We report the Debye temperature, density and Young's modulus of 8 crystals that contain indium. The values were obtained from PET-OMat-S calculations in UPET 0.3.1. Calculations of this kind do not show whether all of these crystals can be made. Some of them exist only on paper.

<table>
<tr><th>crystal</th><th>structure</th><th>elastic Debye temperature (K)</th><th>density (g/cm³)</th><th>Young's modulus (GPa)</th></tr>
<tr><td>MnAlInNi</td><td>P4/mmm</td><td>381.6</td><td>7.359</td><td>147</td></tr>
<tr><td>In12FeOs3</td><td>Amm2</td><td>270.9</td><td>9.116</td><td>124</td></tr>
<tr><td>AlGaIn2As3P</td><td>Pmm2</td><td>293.1</td><td>4.699</td><td>81</td></tr>
<tr><td>GaIn5As3P3</td><td>P31m</td><td>268.6</td><td>4.930</td><td>74</td></tr>
<tr><td>InAu2Pd</td><td>Pmmm</td><td>173.2</td><td>14.203</td><td>72</td></tr>
<tr><td>Al3GaIn2Sb5As</td><td>Cm</td><td>242.4</td><td>4.751</td><td>64</td></tr>
<tr><td>InCuSe2</td><td>Ima2</td><td>217.2</td><td>5.510</td><td>53</td></tr>
<tr><td>In8CoCuPd2</td><td>P422</td><td>174.8</td><td>8.508</td><td>47</td></tr>
</table>

MnAlInNi shows the highest Debye temperature, 381.6 K. At the other end, InAu2Pd has the lowest Debye temperature, 173.2 K. On the whole, the Young's modulus and the Debye temperature rise together, with a higher Young's modulus mostly matching a higher Debye temperature. A departure from this pattern appears for InAu2Pd and InCuSe2. The Young's modulus is higher for InAu2Pd (72 GPa) than for InCuSe2 (53 GPa), yet the Debye temperature is lower for InAu2Pd (173.2 K) than for InCuSe2 (217.2 K). A mean Debye temperature of 305.7 K is found for the 3 crystals that contain aluminium, while the other crystals average 220.9 K.